### Films that contain boron: ionisation energy, electron affinity and minimum direct gap

The table below lists 10 films that contain boron with their ionisation energy, electron affinity and minimum direct gap, all calculated with LAK in VASP 6.6.1. Before these calculations, the structures had been relaxed with PBEsol.

```
crystal          crystal structure                     film  ionisation energy (eV)  electron affinity (eV)  minimum direct gap (eV)
B3BiSbAs(11-20)               P3m1                    7.3 Å                     4.8                     4.2                     0.88
BN(110)                zinc blende                    7.6 Å                     6.9                     3.5                     3.99
B3AsP2(110)                      –  10 Å, As at the surface                     5.5                     4.5                     2.19
AlBN2(11-20)                  P3m1                    8.6 Å                     5.3                     2.3                     3.06
BAs(110)               zinc blende                   13.5 Å                     5.4                     4.6                     1.99
AlB2N3(110)                      –   8 Å, Al at the surface                     2.9                     2.5                     0.33
B2PN(11-20)                    R3m                    8.7 Å                     5.0                     4.3                     1.49
AlB3PN3(010)                    Cm                    7.0 Å                     5.2                     3.9                     1.31
LiBeBO3(010)                   P-1                   11.9 Å                     6.5                     1.3                     5.35
BP(110)                zinc blende                    9.6 Å                     5.9                     4.9                     1.98
```

There is a tendency for the ionisation energy to be higher where the minimum direct gap is larger. An exception to this is AlBN2(11-20) compared with BP(110). Its minimum direct gap is larger (3.06 eV against 1.98 eV), and still its ionisation energy (5.3 eV) is lower than that of BP(110) (5.9 eV). LiBeBO3(010) has the largest minimum direct gap in the table at 5.35 eV, and AlB2N3(110) the smallest minimum direct gap at 0.33 eV.